# Zinc vacancies: maximum atomic spin moment and maximum gap near the Fermi level

For 8 zinc vacancies we have calculated the maximum atomic spin moment and maximum gap near the Fermi level with r2SCAN, using VASP, and the results are collected in the following table. All crystal structures were first relaxed with a different method, namely PBE, and then used in these calculations.

```
crystal   crystal structure                                      defect  max. spin moment of an atom (μB)  max. gap near the Fermi level (eV)
ZnO                wurtzite                Zn vacancy, cell of 35 atoms                              0.26                                1.29
ZnBeO2                I-42d                Zn vacancy, cell of 31 atoms                              0.41                                2.41
MgZn4O5                R-3m  Zn vacancy (site 1 of 2), cell of 39 atoms                              0.20                                1.86
Mg2ZnO3               P-3m1                Zn vacancy, cell of 23 atoms                              0.21                                3.89
MgZn2O3              P6_3mc  Zn vacancy (site 1 of 2), cell of 35 atoms                              0.35                                1.74
MgZnO2                 P3m1  Zn vacancy (site 2 of 2), cell of 31 atoms                              0.41                                2.05
Zn4CdO5                 R3m  Zn vacancy (site 3 of 4), cell of 29 atoms                              0.38                                0.49
Mg3Zn2O5               C2/m                Zn vacancy, cell of 29 atoms                              0.24                                3.32
```

Of all the crystals in the table, the Zn vacancy in Mg2ZnO3 has the largest maximum gap near the Fermi level, 3.89 eV, and the Zn vacancy in Zn4CdO5 the smallest, 0.49 eV. In this set of crystals, knowing the maximum atomic spin moment tells us little about the maximum gap near the Fermi level. The two show no clear connection.